**Calculated density, Young's modulus and elastic constant C13 for crystals of four elements**

For 10 crystals of four elements, the density, Young's modulus and elastic constant C13 were calculated with SevenNet-l3i5+D3(BJ) in SevenNet and are given in the table.

| crystal | structure | density (g/cm³) | Young's modulus (GPa) | C13 (GPa) |
|---|---|---|---|---|
| Hf2NiPtGe2 | P-4m2 | 11.78 | 128 | 140.9 |
| TiZn2PbO6 | R3 | 7.01 | 153 | 112.4 |
| Sr2HfTiO6 | P4mm | 6.30 | 215 | 84.7 |
| Rb3Ta3B2O12 | P-62m | 6.19 | 190 | 63.9 |
| InCu2BSe4 | I-4 | 5.77 | 58 | 60.3 |
| ScAl2GaN4 | P4mm | 4.97 | 347 | 167.2 |
| Sc8AlGaN10 | R-3m | 4.61 | 301 | 108.1 |
| Cs2SI3Br3 | R3m | 4.41 | 8 | 7.3 |
| AlGaIn2S6 | R3 | 4.35 | 59 | 50.3 |
| ScAlGa2S6 | R3 | 3.65 | 76 | 60.4 |

An elastic constant C13 of 167.2 GPa is calculated for ScAl2GaN4, the highest value in the table. The lowest, 7.3 GPa, belongs to Cs2SI3Br3. Crystals with a higher Young's modulus tend to have a higher elastic constant C13 as well. This does not hold for Sr2HfTiO6 and Hf2NiPtGe2. The Young's modulus of Sr2HfTiO6 is higher, 215 GPa against 128 GPa, while its elastic constant C13 is lower, 84.7 GPa against 140.9 GPa. The 3 crystals that contain sulfur have a mean elastic constant C13 of 39.3 GPa, the others one of 105.4 GPa.